The table lists the density of states near the Fermi level and Fermi velocity of 10 crystals that contain silicon, calculated with AM05 in VASP. Geometries were taken from a prior relaxation with PBEsol.

| crystal | structure | DOS within 0.2 eV of the Fermi level (states/eV per atom) | mean Fermi velocity (×10⁵ m/s) |
|---|---|---|---|
| VNiSi | half-Heusler | 1.35 | 1.42 |
| CoNi2Si | Heusler | 1.27 | 2.14 |
| FeNi2Si | Heusler | 0.91 | 3.19 |
| CdSiP2 | R3m | 0.27 | 3.62 |
| MnNi2Si | Heusler | 0.68 | 3.90 |
| TiSi | Cmmm | 0.54 | 4.38 |
| W2SiGe | P-6m2 | 0.33 | 4.66 |
| Si2GeC | P3m1 | 0.26 | 5.68 |
| NiPdSiGe | Pmm2 | 0.29 | 6.48 |
| SiGe | NiAs type | 0.35 | 11.72 |

Crystals with a higher Fermi velocity tend to have a lower density of states near the Fermi level. Comparing SiGe with CdSiP2 gives a counterexample. The Fermi velocity of SiGe (11.72 ×10⁵ m/s) exceeds that of CdSiP2 (3.62 ×10⁵ m/s), while the density of states near the Fermi level of SiGe (0.35 states/eV per atom) is higher than that of CdSiP2 (0.27 states/eV per atom). VNiSi has the highest density of states near the Fermi level in the table (1.35 states/eV per atom), and Si2GeC the lowest density of states near the Fermi level (0.26 states/eV per atom).